Using VASP with HSEsol, we computed the minimum direct gaps of 7 crystals that contain indium. The results are listed in the table. All crystals had first been relaxed with PBE+D3(BJ), and these structures were then used for the calculations. The column with the mean atomic mass was added from the formulas and was not an output of the calculations.

```
crystal            minimum direct gap (eV)  mean atomic mass (u)
AlIn2B3N6 (P-6)                        3.1                  31.1
GaInS2 (P6_3mc)                        1.8                  62.2
InCuBr4 (C2/m)                         1.8                  83.0
Ga3InSe2S2 (P3m1)                      1.7                  68.3
GaIn3Se3S (Cm)                         1.2                  85.4
InSe (P-6m2)                           1.0                  96.9
InTe (P6_3/mmc)                        0.8                 121.2
```

The largest minimum direct gap in the table was found for AlIn2B3N6, at 3.1 eV, while the smallest minimum direct gap was that of InTe, at 0.8 eV. When the crystals were compared, those with a larger minimum direct gap mostly had a lower mean atomic mass. An exception to this was InCuBr4: its minimum direct gap (1.8 eV) was larger than that of Ga3InSe2S2 (1.7 eV), but its mean atomic mass (83.0 u) was higher than that of Ga3InSe2S2 (68.3 u).